We begin with a table of 9 crystals of three elements and their mean nearest-neighbour distance and density. The values come from calculations with PBEsol, carried out in Quantum ESPRESSO 7.5. The mean atomic mass in the table is not a result of the calculations. It follows directly from the formula.

```
crystal,mean nearest-neighbour distance (Å),density (g/cm³),mean atomic mass (u)
LiCuO2 (R-3m),2.023,4.95,25.62
MgZn2O3 (I4/mmm),2.120,5.83,33.84
BSbN2 (P-4m2),1.785,6.44,40.15
V3InN4 (Pm-3m),2.132,6.93,40.46
FeCuCl4 (Cmmm),2.347,3.61,43.53
Hf3NbO8 (Pm-3m),2.165,9.97,63.03
Ti3TlN (Pm-3m),2.251,8.36,72.40
Rb3AuO (Pm-3m),2.961,4.77,93.87
LaNiPd4 (Cmmm),2.643,10.07,103.88
```

The mean nearest-neighbour distance ranges from 1.785 Å for BSbN2 to 2.961 Å for Rb3AuO. There is a tendency in the table for the mean atomic mass to be higher where the mean nearest-neighbour distance is larger. The tendency is not without exceptions. Compare LiCuO2 with BSbN2: the mean nearest-neighbour distance of LiCuO2, 2.023 Å, is larger than the 1.785 Å of BSbN2, and yet the mean atomic mass of LiCuO2, 25.62 u, is lower than that of BSbN2, 40.15 u.